## Surface energy and density of states near the Fermi level in a set of films that contain gold

The table below lists the surface energy and density of states near the Fermi level of 6 films that contain gold, all calculated with PBE in VASP.

\begin{tabular}{lrrrr}
\hline
crystal & crystal structure & film & surface energy (J/m²) & DOS within 0.2 eV of the Fermi level (states/eV per atom) \\
\hline
AuPdSn8(010) & C222 & 11.8 Å & 0.3 & 0.47 \\
In2Au(111) & antifluorite & 7.7 Å & 0.5 & 0.48 \\
Cu2AuSn(100) & Ama2 & 6.7 Å & 0.8 & 0.46 \\
La2Au2SnAs(11-20) & P-6m2 & 7.0 Å & 0.8 & 0.44 \\
AgAu(10-11) & R-3m & 10.1 Å & 0.8 & 0.27 \\
CoAuSi4(11-20) & R-3m & 7.8 Å & 1.0 & 0.42 \\
\hline
\end{tabular}

Crystals with a higher surface energy mostly have a lower density of states near the Fermi level. In2Au(111) and AuPdSn8(010) go against this. Although In2Au(111) has the higher surface energy of the two, 0.5 J/m² against 0.3 J/m², its density of states near the Fermi level is higher, 0.48 states/eV per atom against 0.47 states/eV per atom. The highest surface energy belongs to CoAuSi4(11-20) (1.0 J/m²). The lowest surface energy belongs to AuPdSn8(010) (0.3 J/m²).